The following values of transverse speed of sound, bulk modulus and volume per atom were computed for 9 crystals that contain phosphorus. All calculations were performed with PET-OMat-S in UPET.

```
crystal         structure  transverse speed of sound (km/s)  bulk modulus (GPa)  volume per atom (Å³)
Ta3Nb3As5P             Cm                              3.11              172.58                17.463
CoNiP2               Pmma                              3.42              176.08                12.208
Al2In2As3P           Pmm2                              2.73               59.82                25.574
NaZnP        half-Heusler                              2.18               46.58                19.330
Hf5P4C               I4/m                              2.89              141.84                16.946
Hf3Ru3BiAsP           P-6                              2.24              150.29                17.355
Nb3AsP2                Cc                              3.79              174.99                16.735
AgBiP2Se6            P2_1                              1.16               13.56                29.476
WMoP2O10             P4mm                              3.75              124.14                12.086
```

Of the crystals listed, CoNiP2 has the highest bulk modulus (176.08 GPa), while AgBiP2Se6 has the lowest bulk modulus (13.56 GPa). If the crystals are compared pairwise, the one with the higher transverse speed of sound mostly also has the higher bulk modulus. If WMoP2O10 is compared with Ta3Nb3As5P, the tendency is seen to be reversed. The transverse speed of sound of WMoP2O10 (3.75 km/s) is higher than that of Ta3Nb3As5P (3.11 km/s), whereas its bulk modulus (124.14 GPa) is lower than that of Ta3Nb3As5P (172.58 GPa).